Crystals of three elements compared by formation energy, Fermi velocity and density of states near the Fermi level

Below are 11 crystals of three elements with their formation energy, Fermi velocity and density of states near the Fermi level, as calculated using CP2K with PBE. Mean atomic masses were derived from the formulas, not obtained from the calculations.

```
crystal     structure  formation energy (eV/atom)  mean atomic mass (u)  mean Fermi velocity (×10⁵ m/s)  DOS within 0.2 eV of the Fermi level (states/eV per atom)
BaPtSb          P-6m2                       −0.89                   151                           4.954                                                      0.619
AlInPt   half-Heusler                       −0.58                   112                          10.673                                                      0.391
TiTaRe2          P2/m                       −0.28                   150                           5.322                                                      0.505
TaNbSi2          Immm                       −0.27                    83                           7.601                                                      0.461
AlInAu   half-Heusler                       −0.26                   113                          11.816                                                      0.305
NbRuN2         P4/mmm                       −0.22                    55                           3.966                                                      0.540
Nb2SiN         P4/mmm                       −0.16                    57                           5.566                                                      0.606
AlCuAg           I4mm                       −0.10                    66                          11.056                                                      0.228
AlCu2Ag         F-43m                       −0.06                    65                          12.437                                                      0.271
CdFeCo2        P4/mmm                        0.12                    72                           2.662                                                      0.893
YHf2Nb           Pmm2                        0.22                   135                           2.716                                                      1.011
```

By and large, density of states near the Fermi level decreases as Fermi velocity increases across these crystals. Compare BaPtSb with NbRuN2. The Fermi velocity of BaPtSb is higher (4.954 ×10⁵ m/s against 3.966 ×10⁵ m/s), yet its density of states near the Fermi level (0.619 states/eV per atom) is higher than that of NbRuN2 (0.540 states/eV per atom). Averaged over the 4 crystals that contain aluminium, the density of states near the Fermi level is 0.299 states/eV per atom, against 0.662 states/eV per atom for the rest. At the top of the density of states near the Fermi level range sits YHf2Nb with 1.011 states/eV per atom. At the bottom is AlCuAg with 0.228 states/eV per atom.